For 11 crystals of three elements, the Fermi velocity and density of states near the Fermi level were computed at the rev-vdW-DF2 level with VASP. The table gives the results. All crystals entered the calculations in structures previously relaxed with PBEsol. Unlike the other columns, the mean atomic mass comes from the formula and not from the calculations.

| crystal | mean Fermi velocity (×10⁵ m/s) | mean atomic mass (u) | DOS within 0.2 eV of the Fermi level (states/eV per atom) |
|---|---|---|---|
| NiMoSi (half-Heusler) | 2.07 | 60.91 | 1.182 |
| InPdSn2 (P-3m1) | 7.35 | 114.66 | 0.404 |
| HfTaC2 (R-3m) | 7.41 | 95.87 | 0.280 |
| TaNbC2 (P-6m2) | 3.40 | 74.47 | 0.815 |
| TiCuO2 (R-3m) | 2.99 | 35.85 | 0.566 |
| ZnNiSb (half-Heusler) | 8.65 | 81.94 | 0.367 |
| Ni2GeP (P-6m2) | 5.40 | 55.25 | 0.520 |
| InAgSn2 (P-3m1) | 8.95 | 115.03 | 0.396 |
| TaPC2 (R3m) | 2.56 | 58.99 | 0.736 |
| TaMoN2 (P-3m1) | 6.20 | 76.23 | 0.390 |
| TiNbSi2 (Immm) | 5.43 | 49.24 | 0.485 |

At the top of the density of states near the Fermi level range stands NiMoSi with 1.182 states/eV per atom. At the bottom stands HfTaC2 with 0.280 states/eV per atom. As the Fermi velocity grows, the density of states near the Fermi level tends to fall, though not in every case. An exception appears between InAgSn2 (Fermi velocity 8.95 ×10⁵ m/s, density of states near the Fermi level 0.396 states/eV per atom) and HfTaC2 (Fermi velocity 7.41 ×10⁵ m/s, density of states near the Fermi level 0.280 states/eV per atom). The Fermi velocity is higher for InAgSn2, but its density of states near the Fermi level is higher.